### Results for crystals of four elements: density of states near the Fermi level, minimum optical phonon frequency and maximum zone-centre phonon frequency without LO shift

Listed below are 10 crystals of four elements with their density of states near the Fermi level, minimum optical phonon frequency and maximum zone-centre phonon frequency without LO shift. All values were calculated with AM05, using SIESTA 5.4.2.

| crystal | structure | DOS within 0.2 eV of the Fermi level (states/eV per atom) | min. optical phonon at Γ (cm⁻¹) | max. phonon at Γ, no LO shift (cm⁻¹) |
|---|---|---|---|---|
| ZnCdSn2O4 | P4/mmm | 0.168 | -256.81 | 283.81 |
| ZnCdCu2O4 | P4/mmm | 0.487 | 91.91 | 581.69 |
| SrZrAg2Sn2 | R3m | 0.194 | 59.63 | 188.59 |
| GaCuBTe4 | I-4 | 0.381 | 64.70 | 549.68 |
| Ta2SbPS2 | Cm | 0.370 | 63.30 | 393.11 |
| InBSbAs | Pmm2 | 0.461 | 41.72 | 638.71 |
| MgZr2As3Cl | P4/mmm | 0.340 | 44.37 | 270.24 |
| Zr2TiNbN4 | Pmmm | 0.388 | 119.76 | 587.86 |
| NaSc2HgTe4 | P4/mmm | 0.321 | -36.81 | 219.74 |
| NaSc2AgTe4 | P4/mmm | 0.265 | -53.27 | 244.63 |

The tendency is for the density of states near the Fermi level to be higher in crystals whose maximum zone-centre phonon frequency without LO shift is higher. ZnCdSn2O4 goes against this. Its maximum zone-centre phonon frequency without LO shift is higher than that of NaSc2HgTe4 (283.81 cm⁻¹ against 219.74 cm⁻¹), yet its density of states near the Fermi level is lower (0.168 states/eV per atom against 0.321 states/eV per atom). Of the crystals listed, ZnCdCu2O4 has the highest density of states near the Fermi level (0.487 states/eV per atom). The lowest belongs to ZnCdSn2O4 (0.168 states/eV per atom).

The table lists imaginary frequencies as negative values. Where one appears, the structure is not stable in this form.